## Calculated ionisation energy and band gap of films with (100) faces

The ionisation energy and band gap in this table rest on calculations with HSE06 in VASP and cover 8 films with (100) faces. The crystal structures come from an earlier relaxation with a different method, PBE.

```
crystal         crystal structure             film  ionisation energy (eV)  band gap (eV)
Pb5Te2Se3(100)               C2/m            6.5 Å                   4.925           0.81
Al3Sb2P(100)                I-4m2            8.5 Å                   5.292           1.33
Pb3SeS2(100)                 C2/m           12.9 Å                   4.995           1.58
SiGe2(100)                 Pmn2_1  8.0 Å, H-capped                   5.002           1.96
SnO2(100)                  rutile            7.2 Å                   9.054           2.86
Al4GaP5(100)                I-4m2            3.9 Å                   6.484           3.02
GeO2(100)                  rutile           11.2 Å                   9.742           3.55
ZrO2(100)                P4_2/nmc            5.4 Å                   5.915           4.11
```

The table places ZrO2(100) at the top in band gap with 4.11 eV and Pb5Te2Se3(100) at the bottom with 0.81 eV. The table shows a tendency for the ionisation energy to be higher when the band gap is larger. One exception involves ZrO2(100) and SnO2(100). The band gap of ZrO2(100) (4.11 eV) exceeds that of SnO2(100) (2.86 eV), while its ionisation energy (5.915 eV) is lower than that of SnO2(100) (9.054 eV). The 3 crystals that contain oxygen have a mean band gap of 3.51 eV, the others a mean of 1.74 eV.